Below are 14 crystals of space group Im-3m with their density, lattice parameter a and phonon-limited resistivity at 300 K, each calculated with r2SCAN using the unnamed plane-wave code.

| crystal | density (g/cm³) | a (Å) | resistivity from phonons at 300 K (μΩ cm) |
|---|---|---|---|
| V7Rh | 7.2 | 5.9519 | 37.91 |
| TaW7 | 18.9 | 6.3639 | 4.46 |
| V7Cu | 6.7 | 5.9207 | 56.43 |
| V3Mo5 | 9.0 | 6.1661 | 5.29 |
| TiW7 | 17.5 | 6.3279 | 5.60 |
| V7Pt | 8.6 | 5.9768 | 22.38 |
| Ti3W5 | 14.0 | 6.3235 | 18.22 |
| Nb3W5 | 15.0 | 6.4227 | 3.92 |
| Ta3Mo5 | 13.0 | 6.3998 | 4.56 |
| V7Ru | 7.2 | 5.9517 | 35.54 |
| W3Mo5 | 13.6 | 6.3149 | 6.19 |
| V3W5 | 15.0 | 6.1899 | 4.74 |
| Ti3Mo5 | 8.3 | 6.2955 | 23.67 |
| Ta3W5 | 18.4 | 6.4178 | 4.16 |

Of all the crystals listed, V7Cu has the highest phonon-limited resistivity at 300 K (56.43 μΩ cm) and Nb3W5 the lowest (3.92 μΩ cm). In general, crystals with a higher phonon-limited resistivity at 300 K have a smaller lattice parameter a, although the relation is only approximate. Compare Ti3W5 and V3Mo5. The phonon-limited resistivity at 300 K is higher for Ti3W5 (18.22 μΩ cm against 5.29 μΩ cm), but the lattice parameter a of Ti3W5 is larger (6.3235 Å against 6.1661 Å), contrary to the trend. In the series V3W5 4.74 μΩ cm, Nb3W5 3.92 μΩ cm, Ta3W5 4.16 μΩ cm, with one element changing down its group, the phonon-limited resistivity at 300 K does not follow a single direction.